## Computed mean nearest-neighbour distance, band gap, density and effective electron mass for crystals that contain zinc

Here we have 14 crystals that contain zinc, and for each one the table lists the mean nearest-neighbour distance, band gap, density and effective electron mass, all calculated with r2SCAN in VASP.

```
crystal,structure,mean nearest-neighbour distance (Å),band gap (eV),density (g/cm³),electron mass (mₑ)
ZnCdSi2As4,I-4,2.4096,1.296,4.878,0.096
ZnCdTe2,R3m,2.6967,1.216,5.648,0.102
Mg3Zn2Cd5Se4S6,P1,2.4584,1.825,4.310,0.183
MgZn2SeS2,I-4m2,2.3866,2.595,3.821,0.197
MgZn7O8,Cm,1.9701,1.531,5.331,0.219
Mg3Zn3Cd2S8,Cmm2,2.4020,2.748,3.531,0.224
ZnCdHgS3,C2,2.4156,1.197,6.247,0.225
Mg2ZnCdO4,P4/mmm,2.2014,0.849,5.648,0.236
ZnGa4CdO8,F-43m,2.0047,2.626,6.315,0.244
Zn2Cu4SiGeS8,C2,2.2344,1.264,4.228,0.261
ZnPb3Se2S2,Cm,2.5710,1.207,5.946,0.366
ZnHgSnTe3,Cm,2.7376,0.849,6.091,0.379
ZnBeS2,P-4m2,2.1841,3.531,3.404,0.406
MgZn3C4N8,C2,1.4168,3.946,2.985,0.754
```

- Nothing in the table has a density above that of ZnGa4CdO8, 6.315 g/cm³, or below that of MgZn3C4N8, 2.985 g/cm³.
- Broadly, crystals with a larger band gap have a lower density, though not every pair follows this.
- Not every pair fits. With 2.626 eV, ZnGa4CdO8 has a larger band gap than Zn2Cu4SiGeS8 (1.264 eV), and still its density of 6.315 g/cm³ is higher than that of Zn2Cu4SiGeS8, 4.228 g/cm³.
- Look at MgZn2SeS2 and ZnGa4CdO8. Their band gap is nearly the same (2.595 eV, 2.626 eV), but the density is not: 3.821 g/cm³ for MgZn2SeS2, 6.315 g/cm³ for ZnGa4CdO8.